We ran MACE-MPA-0 calculations in MACE 0.3.16 for 9 crystals that contain tantalum, and the table gives their elastic constant C13 and mean nearest-neighbour distance.

| crystal | structure | C13 (GPa) | mean nearest-neighbour distance (Å) |
|---|---|---|---|
| Ta2N | P-31m | 248 | 2.1604 |
| TaMoN2 | P-3m1 | 245 | 2.2092 |
| TaWCN | R3m | 243 | 2.1449 |
| TaNb2CN2 | P-6m2 | 204 | 2.2271 |
| Ta3Cr3C4 | P3m1 | 164 | 2.0807 |
| TaNbSi | P3m1 | 156 | 2.5604 |
| TaAl3Ru2 | P4mm | 134 | 2.5949 |
| HfTa2NbAl2Co6 | P3m1 | 126 | 2.5053 |
| Ta3Nb3Pb2 | R32 | 122 | 2.7462 |

Of all entries, Ta3Nb3Pb2 has the largest mean nearest-neighbour distance (2.7462 Å) and Ta3Cr3C4 the smallest mean nearest-neighbour distance (2.0807 Å). In most pairs, the crystal with the higher elastic constant C13 has the smaller mean nearest-neighbour distance. An exception appears with TaMoN2 (elastic constant C13 245 GPa, mean nearest-neighbour distance 2.2092 Å) and Ta3Cr3C4 (elastic constant C13 164 GPa, mean nearest-neighbour distance 2.0807 Å): the crystal with the higher elastic constant C13, TaMoN2, has the larger mean nearest-neighbour distance.